# Crystals of space group P-4m2 and their calculated density of states near the Fermi level, formation energy and mean nearest-neighbour distance

For 14 crystals of space group P-4m2, the table gives the density of states near the Fermi level, formation energy and mean nearest-neighbour distance. These are calculated values, obtained with r2SCAN in VASP 6.6.1. Unlike the other columns, the mean atomic mass needs no calculation of this kind, since the formula alone fixes it.

```
crystal      mean atomic mass (u)  DOS within 0.2 eV of the Fermi level (states/eV per atom)  formation energy (eV/atom)  mean nearest-neighbour distance (Å)
HfMoC2                         75                                                       0.46                     −0.0987                                2.059
Pt2IN                         133                                                       0.37                      0.6117                                2.230
GePb4C3                       117                                                       0.19                      1.1772                                2.380
TiIr2Mo5                      114                                                       0.93                     −0.2540                                2.538
TaPt2Mo5                      131                                                       1.02                     −0.1809                                2.562
Sr3Hf3In2C2                   105                                                       0.25                     −0.1023                                2.566
CdPbP2                         95                                                       0.07                      0.0278                                2.582
La3Zr3In2C2                    94                                                       0.52                     −0.4384                                2.587
W7Mo                          173                                                       0.30                      0.1064                                2.601
Sr3Sc3In2C2                    65                                                       0.85                     −0.2031                                2.615
TiTaCo3Ru3                     89                                                       1.13                     −0.1344                                2.617
TaCo3Ru3Mo                     95                                                       0.84                     −0.0177                                2.630
SiSn2Pb                       118                                                       0.08                      0.1971                                2.713
Li3MgTl4                      108                                                       0.40                     −0.1117                                3.020
```

Of all the crystals in the table, TiTaCo3Ru3 has the highest density of states near the Fermi level, 1.13 states/eV per atom, and CdPbP2 the lowest, 0.07 states/eV per atom. As a rule of thumb, a higher density of states near the Fermi level goes with a lower formation energy in this table, with some exceptions. TiTaCo3Ru3 and La3Zr3In2C2 go against the tendency. Although the density of states near the Fermi level of TiTaCo3Ru3 is higher (1.13 states/eV per atom versus 0.52 states/eV per atom), its formation energy is higher than that of La3Zr3In2C2 (−0.1344 eV/atom versus −0.4384 eV/atom). Pt2IN and CdPbP2 also go against the tendency. Although Pt2IN has the higher density of states near the Fermi level (0.37 states/eV per atom compared with 0.07 states/eV per atom), its formation energy (0.6117 eV/atom) is higher than that of CdPbP2 (0.0278 eV/atom). The 3 crystals that contain tantalum have a mean density of states near the Fermi level of 1.00 states/eV per atom, the others one of 0.40 states/eV per atom.